### Young's modulus, volume per atom and effective electron mass for a set of crystals that contain oxygen

The table below lists the Young's modulus, volume per atom and effective electron mass of 7 crystals that contain oxygen. I calculate all values with PBEsol in the unnamed code.

| crystal | structure | Young's modulus (GPa) | volume per atom (Å³) | electron mass (mₑ) |
|---|---|---|---|---|
| Sc2Zn2GaInO8 | Cm | 129.3 | 12.049 | 0.3 |
| ZrTiPb2O6 | P4/mmm | 229.8 | 13.102 | 0.3 |
| Ca2LaTaO6 | C2/m | 139.4 | 14.069 | 0.8 |
| LaYSiGeO7 | P1 | 108.0 | 14.136 | 0.5 |
| SiGe6O8 | F-43m | 57.3 | 15.842 | 0.6 |
| MgZn4S4O | Imm2 | 86.8 | 17.768 | 0.2 |
| YTaO4 | Pmn2_1 | 51.5 | 21.702 | 1.0 |

YTaO4 has the largest volume per atom in the table, 21.702 Å³, and Sc2Zn2GaInO8 the smallest, 12.049 Å³. I see a tendency for the Young's modulus to be lower in crystals whose volume per atom is larger. Compare ZrTiPb2O6 with Sc2Zn2GaInO8. The volume per atom is 13.102 Å³ for ZrTiPb2O6 and 12.049 Å³ for Sc2Zn2GaInO8. The Young's modulus is 229.8 GPa and 129.3 GPa. So ZrTiPb2O6 has the larger volume per atom and yet the higher Young's modulus.